Crystals of two elements: birefringence, mean nearest-neighbour distance and electronic permittivity

The data set contains 9 crystals of two elements. For each, the birefringence, mean nearest-neighbour distance and electronic permittivity were calculated with r2SCAN+D3(BJ), using the unnamed plane-wave code.

| crystal | birefringence, extraordinary less ordinary index | mean nearest-neighbour distance (Å) | electronic relative permittivity |
|---|---|---|---|
| SiO2 (P4_12_12) | -0.01 | 1.612 | 2.263 |
| Mg3As2 (Pn-3m) | 0.00 | 2.652 | 7.840 |
| CaO (rock salt) | 0.00 | 2.387 | 3.530 |
| Mg3P2 (Pn-3m) | 0.00 | 2.579 | 6.906 |
| Li2O (antifluorite) | 0.00 | 1.960 | 2.731 |
| CO2 (P6_222) | 0.00 | 1.383 | 3.155 |
| SrO (P6_3/mmc) | 0.00 | 2.456 | 3.161 |
| GeSe2 (I-42d) | 0.08 | 2.366 | 6.875 |
| ZrO2 (P4_2/mnm) | 0.13 | 2.099 | 4.669 |

Of the crystals listed, Mg3As2 has the largest mean nearest-neighbour distance (2.652 Å) and CO2 the smallest (1.383 Å). The electronic permittivity and the mean nearest-neighbour distance broadly increase together: where the electronic permittivity is higher, the mean nearest-neighbour distance is usually larger. The tendency does not hold for GeSe2 and SrO. Although the electronic permittivity of GeSe2 is higher (6.875 compared with 3.161), its mean nearest-neighbour distance, 2.366 Å, is smaller than that of SrO, 2.456 Å. CO2 and SrO differ little in the electronic permittivity, at 3.155 and 3.161, but their mean nearest-neighbour distance, 1.383 Å and 2.456 Å, is distinctly different.